## Calculated effective electron mass, formation energy and minimum direct gap for crystals of four elements

We consider 9 crystals of four elements. Their effective electron mass, formation energy and minimum direct gap were computed in SIESTA 5.4.2 at the PBE level and are listed below. The mean atomic mass is not a result of the calculations. It follows directly from the formula.

```
crystal      structure  mean atomic mass (u)  electron mass (mₑ)  formation energy (eV/atom)  minimum direct gap (eV)
Mg2ZnCdO4           Cm                  36.3                0.23                      -1.949                      1.4
Sc2ZrHfO7       Cmc2_1                  42.9                2.41                      -3.336                      3.1
SrAgOF          P4/nmm                  57.6                0.39                      -2.115                      0.4
CsCa2Nb3O10     P4/mmm                  40.7                0.46                      -2.870                      2.0
Mg2ZnCdO4         Amm2                  36.3                0.25                      -1.894                      1.5
Al5Sb2As2P         R3m                  55.9                0.12                      -0.351                      0.6
Mg4SiGeO8        F-43m                  23.3                0.34                      -2.503                      3.4
Ba2LaSbO6          R-3                  63.1                0.57                      -2.600                      3.3
Sr2ZrSnO6         I4/m                  48.1                0.48                      -2.801                      3.7
```

Crystals with a larger effective electron mass tend to have a lower formation energy. The rule is not strict. Compare Ba2LaSbO6 and CsCa2Nb3O10. The effective electron mass of Ba2LaSbO6 is larger, at 0.57 mₑ against 0.46 mₑ. Yet its formation energy is higher: -2.600 eV/atom against -2.870 eV/atom. Among these crystals, the effective electron mass of Sc2ZrHfO7 is largest, namely 2.41 mₑ. That of Al5Sb2As2P is smallest, namely 0.12 mₑ.